**Computed minimum direct gaps of crystals of space group P-3m1 that contain selenium**

For 8 crystals of space group P-3m1 that contain selenium, the minimum direct gaps were calculated with HSE06@PBE using GPAW 26.7.0, and the results are collected in the table. All structures used here had first been relaxed with PBE. Unlike the other columns, the mean atomic mass did not come from the calculations. It followed directly from the formula.

```
crystal   mean atomic mass (u)  minimum direct gap (eV)
Pb3Se2S                  135.3                      0.8
Pb6SeS5                  123.5                      0.8
CdPb2Se3                 127.3                      1.0
Pb3Te2Se                 159.3                      1.0
NaAu3Se2                 128.6                      1.8
RbAu3Se2                 139.1                      2.6
CsAu3Se2                 147.0                      3.1
Y2SeO2                    57.8                      3.4
```

The values did not reveal any clear link between the minimum direct gap and the mean atomic mass.